### Overview of the calculated volume per atom and band gap of crystals of space group P2/m that contain chlorine

The table collects the calculated volume per atom and band gap of 16 crystals of space group P2/m that contain chlorine, obtained with PBE as implemented in VASP. It is generally found that PBE gives band gaps smaller than those measured. Compared with measurements, volumes from PBE are usually slightly too large, and densities slightly too low.

```
crystal       volume per atom (Å³)  band gap (eV)
Cs5RbCl6                      36.4          4.949
Sn4Sb2BrCl                    31.5          0.000
Sn2Pb2P2BrCl                  28.3          0.000
GeSnPb2Cl8                    27.7          2.616
ZrPtSb2Cl2                    26.2          0.000
Mg4As2BrCl                    22.7          0.678
Na4MnNiCl8                    22.5          0.595
ZnGaS2Cl                      21.3          0.852
HfPtP2Cl2                     21.1          0.000
ZrPtP2Cl2                     21.1          0.000
TiPtP2Cl2                     20.2          0.000
Li5PCl2                       18.4          1.677
Y4AsClO4                      17.4          0.948
Y4PClO4                       17.0          1.343
Li5NCl2                       14.1          2.005
Ni4HCl                        12.3          0.000
```

Within this set, the volume per atom cannot be inferred from the band gap, as no clear trend connects the two. The largest volume per atom in the table is found for Cs5RbCl6 (36.4 Å³), and the smallest volume per atom for Ni4HCl (12.3 Å³).